Table of lattice parameter a and bulk modulus for crystals of space group P3m1 that contain sulfur

The table below lists the lattice parameter a and bulk modulus of 9 crystals of space group P3m1 that contain sulfur, as I calculated them with PBE in the unnamed code.

```
crystal     a (Å)  bulk modulus (GPa)
Cd3Hg3Se5S   4.37                44.5
Cd3HgSeS3    4.25                50.0
Zn3Cd3Se5S   4.17                50.6
ZnHg2SeS2    4.15                50.8
Mg3HgSeS3    4.14                51.0
MgCdS2       4.12                54.1
Zn3HgSeS3    3.98                59.6
MgZn2S3      3.91                63.7
ZnCuS2       3.76                74.9
```

Of the crystals listed, Cd3Hg3Se5S has the largest lattice parameter a (4.37 Å) and ZnCuS2 the smallest lattice parameter a (3.76 Å). Sorted by lattice parameter a, the crystals stand in exactly the reverse order of that by bulk modulus. For the crystals that contain selenium, 6 in all, the lattice parameter a averages 4.18 Å, while the others average 3.93 Å.

Whether all of these crystals can actually be made is not settled by calculations like these, and some exist only on paper.